Volume per atom and density across a set of crystals that contain indium

Here we look at 7 crystals that contain indium. For each one, the volume per atom and density were computed with PBEsol, using VASP 6.6.1, and the results are collected in the table.

| crystal | structure | volume per atom (Å³) | density (g/cm³) |
|---|---|---|---|
| Al4In4Bi4As3P | Imm2 | 29.4 | 5.9 |
| MgIn2Se4 | I-42m | 27.7 | 4.9 |
| ZnIn2SnP4 | I-42m | 23.8 | 4.7 |
| InC | P6_3/mmc | 16.0 | 6.6 |
| YAl4InN6 | P3m1 | 12.4 | 4.4 |
| YGaIn2N4 | I4/mmm | 12.4 | 7.5 |
| Al2GaInO6 | R32 | 9.9 | 5.6 |

Start by finding the ends of the range. YGaIn2N4 has the highest density in the table, 7.5 g/cm³, and YAl4InN6 has the lowest density, 4.4 g/cm³. The volume per atom and the density do not follow each other in any clear way across these crystals. Density is simply mass per volume, here the mean atomic mass divided by the volume per atom. With u and Å³ as units, multiplying by 1.6605 gives the density in g/cm³.